We calculated the band gaps of 12 crystals that contain fluorine with AM05 in ABINIT. The results are collected in the table. The crystal structures were relaxed beforehand with PBE. The mean atomic mass is not a calculated result but follows directly from the formula.

```
crystal             structure  band gap (eV)  mean atomic mass (u)
Cd3Br4F2               I4/mmm            1.6                  77.2
MgSc2N2F2               F-43m            2.2                  25.7
MgF2                 fluorite            6.2                  20.8
CsHgF3       cubic perovskite            0.6                  78.1
MgSc4ZnN4F4             F-43m            1.9                  28.7
Cs2HgPbF6              P4/mmm            0.5                  78.8
MgF2                     Pa-3            6.8                  20.8
CsPbF3       cubic perovskite            3.0                  79.4
MgF2                     Imma            6.7                  20.8
MgF2                   rutile            6.9                  20.8
Cd3Br2Cl2F2              Fmmm            2.1                  67.3
Sc2ZnN2F2               F-43m            0.4                  31.6
```

- As a tendency, the band gap is smaller for the crystals with a higher mean atomic mass.
- The tendency fails for CsPbF3 and Sc2ZnN2F2. Although CsPbF3 has the higher mean atomic mass, 79.4 u against 31.6 u, its band gap of 3.0 eV is larger than the 0.4 eV of Sc2ZnN2F2.
- Of the crystals listed, MgF2 (rutile) has the largest band gap (6.9 eV) and Sc2ZnN2F2 the smallest (0.4 eV).